### Band gap and mean nearest-neighbour distance for a set of crystals that contain silicon

All entries are calculated values: the band gap and mean nearest-neighbour distance of 10 crystals that contain silicon, computed with SCAN+rVV10 using VASP 6.6.1.

\begin{tabular}{lrr}
\hline
crystal & band gap (eV) & mean nearest-neighbour distance (Å) \\
\hline
Pd2Si (P-62m) & 0.0 & 2.44 \\
TiSi2 (Fddd) & 0.0 & 2.52 \\
ScSiS3 (P-31m) & 1.4 & 2.23 \\
HfSiO4 (F-43m) & 5.2 & 1.67 \\
SiO2 (C222\_1) & 6.2 & 1.60 \\
SiS2 (I-42d) & 3.3 & 2.13 \\
Si2SnO6 (C2) & 4.0 & 1.65 \\
Si3Ge3SnC (P3m1) & 0.0 & 2.24 \\
Mg2SiGeO6 (C2/m) & 4.5 & 1.87 \\
SiSnPb2P4 (I-4) & 0.2 & 2.44 \\
\hline
\end{tabular}

With 2.52 Å, TiSi2 has the largest mean nearest-neighbour distance of all entries, whereas the mean nearest-neighbour distance of SiO2, 1.60 Å, is the smallest. A larger mean nearest-neighbour distance is, for most entries, accompanied by a smaller band gap. Compared with Si3Ge3SnC, SiSnPb2P4 combines a larger mean nearest-neighbour distance (2.44 Å versus 2.24 Å) with a larger band gap (0.2 eV versus 0.0 eV), contrary to the tendency stated above.